**Calculated minimum direct gaps of crystals of three elements**

Calculations with AM05 in Quantum ESPRESSO 7.5 gave the minimum direct gaps of 16 crystals of three elements, which are listed in the table. Structure relaxation had been done earlier with PBEsol. The mean atomic mass column followed directly from each formula and was not calculated.

```
crystal	minimum direct gap (eV)	mean atomic mass (u)
BPO4 (P3_121)	7.309	17.63
AlPO4 (I-4)	5.884	20.33
Sc3AlO6 (R3)	4.503	25.78
Na5BrCl4 (R-3m)	4.317	33.67
ZrTiO4 (P-4m2)	2.461	33.85
AlInO3 (P6_3/mmc)	2.626	37.96
Mg2CdS3 (I-4m2)	2.433	42.87
MgZn3S4 (P3m1)	2.304	43.59
Y5AlN6 (P-6m2)	1.066	46.30
LaScO3 (cubic perovskite)	2.753	46.37
LaY3O6 (P3m1)	4.326	50.16
Zn4SeS3 (P3m1)	1.594	54.58
Zn5Se4S (R3m)	1.310	67.48
NaNbSe2 (P6_3/mmc)	1.237	68.46
SnPbO3 (P4mm)	2.097	74.78
HfPbO3 (P4mm)	2.618	86.74
```

Where the mean atomic mass was higher, the minimum direct gap was usually smaller. HfPbO3 (mean atomic mass 86.74 u, minimum direct gap 2.618 eV) and Y5AlN6 (mean atomic mass 46.30 u, minimum direct gap 1.066 eV) did not fit: the crystal with the higher mean atomic mass had the larger minimum direct gap. LaY3O6 and ZrTiO4 did not follow the tendency either. Although LaY3O6 had the higher mean atomic mass, 50.16 u to 33.85 u, its minimum direct gap of 4.326 eV was larger than the 2.461 eV found for ZrTiO4.